Listed below are the minimum direct gap and mean nearest-neighbour distance of 12 crystals that contain silicon. The numbers come from calculations with r2SCAN as the method and VASP as the code.

| crystal | minimum direct gap (eV) | mean nearest-neighbour distance (Å) |
|---|---|---|
| Li2SiO3 (Cmc2_1) | 6.4 | 1.7170 |
| Zr3Si2O10 (C2/m) | 3.4 | 1.8178 |
| KAlSiO4 (P6_3) | 5.3 | 1.8264 |
| TiSi2SnO8 (Pm) | 2.0 | 1.8411 |
| HfSi2SnO8 (Pm) | 3.0 | 1.8564 |
| ZrSi2SnO8 (Pm) | 2.6 | 1.8592 |
| Si3GeC2 (Cmc2_1) | 1.8 | 1.9901 |
| SiBi12O20 (I23) | 3.2 | 2.0357 |
| Si11Ge3 (Imm2) | 0.7 | 2.3704 |
| Si4Ge11Sn (Pm) | 0.2 | 2.4178 |
| TaCoSi (half-Heusler) | 1.9 | 2.4220 |
| Si2Ge4SnPb (I-4) | 0.3 | 2.4773 |

Crystals with a larger mean nearest-neighbour distance tend to have a smaller minimum direct gap. SiBi12O20 and TiSi2SnO8 go against this tendency: SiBi12O20 has the larger mean nearest-neighbour distance (2.0357 Å against 1.8411 Å), yet its minimum direct gap is larger, 3.2 eV against 2.0 eV. Moving one element down its group gives the series TiSi2SnO8 2.0 eV, ZrSi2SnO8 2.6 eV, HfSi2SnO8 3.0 eV, and the minimum direct gap rises throughout. KAlSiO4 and TiSi2SnO8 sit almost level in mean nearest-neighbour distance (1.8264 Å and 1.8411 Å), while their minimum direct gap values, 5.3 eV and 2.0 eV, are well apart. The minimum direct gap spans from 0.2 eV for Si4Ge11Sn to 6.4 eV for Li2SiO3. Calculations of this kind do not show whether all of these crystals can be made, and some of them exist only on paper.